# Computed minimum optical phonon frequency and transverse speed of sound of selected crystals that contain germanium

The table below gives the minimum optical phonon frequency and transverse speed of sound of 11 crystals that contain germanium, which I calculated with SevenNet-0 in SevenNet.

| crystal | min. optical phonon at Γ (cm⁻¹) | transverse speed of sound (km/s) |
|---|---|---|
| Mg2SiGeO6 (R3) | 223 | 4.70 |
| Ge9Sn (R3m) | 23 | 1.40 |
| Zr3Co3Si2Ge (P-62m) | 99 | 2.77 |
| Mg2SiGeN4 (Pc) | 165 | 4.72 |
| Zr2SiGeO8 (I-4m2) | 123 | 4.10 |
| GeSn2Pb (Pmm2) | 33 | 1.07 |
| Hf3Ge3N8 (Cc) | 58 | 2.50 |
| ZrGeO4 (Pmmm) | -59 | 3.93 |
| Li8GePbO8 (Amm2) | 81 | 2.97 |
| Hf3Ge3N8 (P-6) | 66 | 2.24 |
| HfGeO4 (P4/nbm) | 115 | 2.89 |

Crystals with a higher minimum optical phonon frequency mostly have a higher transverse speed of sound as well. Hf3Ge3N8 (P-6) and ZrGeO4 go against this: Hf3Ge3N8 (P-6) has the higher minimum optical phonon frequency of the two (66 cm⁻¹ against -59 cm⁻¹), yet its transverse speed of sound is lower (2.24 km/s against 3.93 km/s). I find the largest value of transverse speed of sound for Mg2SiGeN4, 4.72 km/s, and the smallest for GeSn2Pb, 1.07 km/s.

A negative frequency in the table below is an imaginary one, and it shows that the structure is not stable in this arrangement.